**A table of crystals of space group Amm2 with their band gap and effective electron mass**

In this exercise we examine 15 crystals of space group Amm2. The table reports their band gap and effective electron mass, each calculated with r2SCAN as implemented in VASP. It should be borne in mind that calculations of this kind do not show whether all of these crystals can be made. Some of them exist only on paper.

| crystal | band gap (eV) | electron mass (mₑ) |
|---|---|---|
| Sc2AlIn3N6 | 1.68 | 0.20 |
| SnPbO3 | 1.92 | 0.28 |
| Al3InAs4 | 1.57 | 0.31 |
| ScInN2 | 1.19 | 0.40 |
| NaTaO3 | 2.84 | 0.44 |
| Cs2Ag4BrCl5 | 2.72 | 0.45 |
| VTlF8 | 2.05 | 0.56 |
| Zr3HfSe8 | 0.71 | 0.61 |
| SrTiO3 | 2.28 | 0.62 |
| Ba2SrTi3O9 | 2.45 | 0.73 |
| SrTi2PbO6 | 2.61 | 0.77 |
| Zr3GeO8 | 3.32 | 0.77 |
| NaLiTa2S6 | 1.67 | 0.83 |
| CrMoO6 | 1.75 | 0.96 |
| SrCa3Zn2N4 | 1.03 | 1.27 |

No clear tendency links the effective electron mass with the band gap in this set of crystals.